Below are the product of resistivity and mean free path, longitudinal speed of sound and Drude plasma energy of 14 crystals of the CsCl type, each calculated with PBE using Quantum ESPRESSO.

```
crystal  resistivity × mean free path (×10⁻¹⁶ Ω m²)  longitudinal speed of sound (km/s)  Drude plasma energy (eV)
AlNi                                           7.34                                 6.6                     7.151
LaZn                                          11.60                                 3.6                     4.727
NbMo                                           6.39                                 5.9                     8.242
YZn                                           10.85                                 4.3                     4.158
ScRu                                           6.36                                 5.4                     7.329
VRu                                            5.35                                 6.2                     6.154
CaPd                                          16.82                                 3.9                     4.677
AlIr                                          22.82                                 5.1                     4.386
LaHg                                          10.99                                 2.8                     4.506
YHg                                           12.68                                 3.3                     4.427
BePd                                           7.80                                 5.6                     7.057
InPd                                           8.94                                 3.9                     7.492
LiHg                                           9.39                                 2.4                     7.983
GaRu                                           5.82                                 5.6                     7.306
```

On the whole, a larger product of resistivity and mean free path mostly comes with a lower longitudinal speed of sound here. Compare AlIr with LiHg: AlIr has the larger product of resistivity and mean free path (22.82 ×10⁻¹⁶ Ω m² versus 9.39 ×10⁻¹⁶ Ω m²), but a longitudinal speed of sound (5.1 km/s) that is higher than that of LiHg (2.4 km/s).